### Calculated elastic constant C11 and basal-plane lattice thermal conductivity at 300 K for crystals that contain zinc

We calculate the elastic constant C11 and basal-plane lattice thermal conductivity at 300 K of 12 crystals that contain zinc with PBEsol in VASP and collect the values in the table below.

| crystal | structure | C11 (GPa) | basal-plane lattice thermal conductivity at 300 K (W/(m K)) |
|---|---|---|---|
| MgZn2Te2Se | I-4m2 | 81 | 8 |
| ZnSnP2 | I-42d | 108 | 38 |
| Zn2Cd2TeS3 | P3m1 | 81 | 2 |
| ZnCu2GeTe4 | I-42m | 76 | 10 |
| Zn3CdSe4 | P-4m2 | 101 | 8 |
| ZnHgS2 | P6_3mc | 92 | 2 |
| Zn3TeS2 | P3m1 | 112 | 11 |
| ZnCdO2 | P-4m2 | 170 | 19 |
| Mg4ZnO5 | I4/mmm | 328 | 22 |
| Mg3ZnO4 | R-3m | 325 | 14 |
| Zn2CdS3 | P3m1 | 110 | 11 |
| SrZn2P2 | P-3m1 | 147 | 10 |

Of all entries, Mg4ZnO5 reaches the highest elastic constant C11 (328 GPa), while ZnCu2GeTe4 stays at the lowest (76 GPa). Crystals with a higher elastic constant C11 mostly have a higher basal-plane lattice thermal conductivity at 300 K as well. Compare ZnHgS2 with ZnCu2GeTe4: ZnHgS2 has the higher elastic constant C11 (92 GPa versus 76 GPa) but the lower basal-plane lattice thermal conductivity at 300 K (2 W/(m K) versus 10 W/(m K)). Likewise, Mg3ZnO4 shows a higher elastic constant C11 than ZnSnP2 (325 GPa versus 108 GPa) and still has a basal-plane lattice thermal conductivity at 300 K (14 W/(m K)) that is lower than that of ZnSnP2 (38 W/(m K)).